Films with (10-10) faces and their ionisation energy, band gap and electron affinity

The table lists the ionisation energy, band gap and electron affinity of 10 films with (10-10) faces. All values were calculated with r2SCAN in VASP. The crystal structures were relaxed beforehand with a different method, PBEsol.

| crystal | crystal structure | film | ionisation energy (eV) | band gap (eV) | electron affinity (eV) |
|---|---|---|---|---|---|
| In3Sb2P(10-10) | – | 12 Å, P at the surface | 5.1 | 0.689 | 4.42 |
| Li6SbAs(10-10) | R-3m | 6.5 Å | 3.4 | 0.804 | 2.59 |
| InSb(10-10) | – | 12 Å, Sb at the surface | 4.7 | 0.863 | 3.88 |
| Pb4SeS3(10-10) | R-3m | 3.6 Å | 4.6 | 0.951 | 3.63 |
| KMgSb(10-10) | P6_3mc | 8.3 Å | 2.6 | 1.143 | 1.50 |
| LiSbTe2(10-10) | P-3m1 | 7.4 Å | 5.2 | 1.160 | 4.02 |
| Ga3As2P(10-10) | P6_3mc | 10.2 Å | 5.2 | 1.266 | 3.89 |
| ZnO(10-10) | wurtzite | 11.2 Å | 6.0 | 1.266 | 4.73 |
| Mg2Zn3SnO6(10-10) | – | 10 Å, Sn at the surface | 5.5 | 1.326 | 4.21 |
| CdTe(10-10) | wurtzite | 15.9 Å | 5.5 | 1.612 | 3.89 |

Crystals with a larger electron affinity mostly have a higher ionisation energy. One exception is In3Sb2P(10-10). It has a larger electron affinity than CdTe(10-10) (4.42 eV against 3.89 eV), but a lower ionisation energy (5.1 eV against 5.5 eV). The largest value of the electron affinity is 4.73 eV, for ZnO(10-10). The smallest is 1.50 eV, for KMgSb(10-10).